Calculations with PBEsol, carried out in GPAW, provide the net spin moments per atom of the 20 crystals that contain cobalt listed below. The mean atomic mass is included for reference. It is determined by the formula, not by the calculations.

| crystal | structure | mean atomic mass (u) | net moment per atom (μB) |
|---|---|---|---|
| ZnCoTe2 | P4/mmm | 94.88 | 0.000 |
| Ta2CoRu | P4/mmm | 130.48 | 0.000 |
| Cr2CoNiO8 | C2/m | 29.13 | 0.083 |
| Al6Co2NiCuPt2 | Pmm2 | 66.01 | 0.097 |
| BaCo2AsP | I4mm | 72.22 | 0.111 |
| Fe2CoPtB4 | Pm | 51.12 | 0.123 |
| Co7W3Mo3 | R3m | 96.30 | 0.139 |
| CoAg4PdSn2 | Pm | 104.28 | 0.142 |
| FeCoB2 | Amm2 | 34.10 | 0.160 |
| LaCo2P2 | I4/mmm | 63.74 | 0.166 |
| BaSrCo2O6 | P-6m2 | 43.88 | 0.200 |
| AlCo3Pb2 | I4/mmm | 103.03 | 0.324 |
| CoCu3 | C2/c | 62.39 | 0.362 |
| CoIr2 | CdI2 type | 147.79 | 0.484 |
| TiNbCo2 | P4/mmm | 64.66 | 0.618 |
| Co3Ni7PdPt | Pmmm | 74.10 | 0.856 |
| FeCoNi2 | Pm | 58.04 | 1.348 |
| Fe2Co3Ni3 | Pmc2_1 | 58.07 | 1.461 |
| FeCo5 | Cm | 58.42 | 1.693 |
| Mn2FeCo | Heusler | 56.16 | 1.729 |

The 6 crystals that contain iron have a mean net spin moment per atom of 1.086 μB, compared with 0.256 μB for the remaining crystals. Within this set of crystals, the net spin moment per atom shows no evident dependence on the mean atomic mass.